This table gives calculated values of the minimum direct gap and ionisation energy for 9 films with (001) faces. The calculations used PBEsol as implemented in Quantum ESPRESSO 7.5.

| crystal | crystal structure | film | minimum direct gap (eV) | ionisation energy (eV) |
|---|---|---|---|---|
| SiO2(001) | – | 9 Å, O at the surface | 3.70 | 8.1 |
| Al4SiO8(001) | C2/m | 7.4 Å | 2.45 | 6.6 |
| TaAlO4(001) | P2/c | 7.3 Å | 3.00 | 6.7 |
| NaCl(001) | rock salt | 14.0 Å | 5.01 | 6.7 |
| MgTi2O5(001) | Cmcm | 15.0 Å | 2.65 | 6.1 |
| ZrGeO4(001) | – | 10 Å, O at the surface | 3.91 | 7.5 |
| Ge(001) | diamond | 15.6 Å, H-capped | 0.64 | 4.5 |
| Ga2AsP(001) | C2/m | 6.7 Å | 0.63 | 5.0 |
| CdSb(001) | Pbca | 17.1 Å | 0.53 | 4.4 |

The highest ionisation energy in the table belongs to SiO2(001) (8.1 eV), the lowest to CdSb(001) (4.4 eV). There is a tendency for a larger minimum direct gap to go with a higher ionisation energy. One counterexample is NaCl(001), whose minimum direct gap of 5.01 eV is larger than that of SiO2(001) (3.70 eV), although its ionisation energy, 6.7 eV, is lower than the 8.1 eV of SiO2(001). Grouping the table shows a mean ionisation energy of 7.0 eV among the 5 crystals that contain oxygen and of 5.2 eV among the remainder.